What follows are the calculated density and mean nearest-neighbour distance of 7 crystals of three elements. The method was r2SCAN, and the program was GPAW 26.7.0. No calculation was needed for the mean atomic mass. The chemical formula fixes it.

```
crystal           mean atomic mass (u)  density (g/cm³)  mean nearest-neighbour distance (Å)
Ta6GaPt (Pm-3)                   168.8             16.2                                 2.65
InAuSe2 (I4/mcm)                 117.4              8.3                                 2.76
MgZnTe2 (R-3m)                    86.2              5.7                                 2.90
PbTiO3 (Imma)                     60.6              8.2                                 2.11
HfMoO5 (I4mm)                     50.6              4.4                                 1.85
GaAlP2 (R3m)                      39.7              3.2                                 2.37
YAl5N6 (P-3m1)                    25.7              4.6                                 2.08
```

- Crystals with a higher mean atomic mass tend to have a higher density as well.
- Compare MgZnTe2 with PbTiO3. The mean atomic mass is 86.2 u for MgZnTe2 and 60.6 u for PbTiO3. The density is 5.7 g/cm³ for MgZnTe2 and 8.2 g/cm³ for PbTiO3. So MgZnTe2 has the higher mean atomic mass but the lower density.
- The atoms of MgZnTe2 are heavier than those of PbTiO3, yet MgZnTe2 is the less dense of the two. The reason is space. Each atom in MgZnTe2 takes up 24.974 Å³, against 12.219 Å³ in PbTiO3. Density is mean atomic mass divided by volume per atom, so the extra room outweighs the extra mass.